Calculated formation energy, band gap and volume per atom for crystals of space group Pmn2_1 that contain oxygen

The table lists formation energy, band gap and volume per atom for 13 crystals of space group Pmn2_1 that contain oxygen, calculated with r2SCAN in VASP. The column for mean atomic mass is derived from the composition alone.

```
crystal    formation energy (eV/atom)  mean atomic mass (u)  band gap (eV)  volume per atom (Å³)
CdSnO2                         -1.149                 65.78            0.5                  16.0
CuAgSb2O4                      -0.868                 59.87            0.2                  14.7
HfWO5                          -2.866                 63.19            1.3                  14.2
LaSc2AlO6                      -3.530                 35.18            4.1                  12.0
Cu2HgSiO4                      -1.344                 52.47            0.0                  12.0
YTi2AuO6                       -2.863                 47.76            1.5                  11.9
TaWO4                          -2.402                 71.46            0.0                  11.4
NbMoO4                         -2.422                 42.14            0.0                  11.4
YTi2AgO6                       -3.025                 38.85            1.7                  11.2
YTi2CuO6                       -3.046                 34.42            0.8                  11.0
TiWO4                          -2.657                 49.28            0.0                  10.9
ZrSiO4                         -3.132                 30.55            3.1                  10.3
GaHO2                          -1.734                 25.68            4.1                   7.9
```

Mean atomic mass and band gap tend to move in opposite directions in this table. HfWO5 and NbMoO4 deviate from this tendency. HfWO5 has the higher mean atomic mass of the two (63.19 u against 42.14 u), yet its band gap is larger than that of NbMoO4 (1.3 eV against 0.0 eV). The comparison of CdSnO2 with TiWO4 gives a further deviation. Although the mean atomic mass of CdSnO2 is higher (65.78 u against 49.28 u), the band gap of CdSnO2 is larger (0.5 eV against 0.0 eV).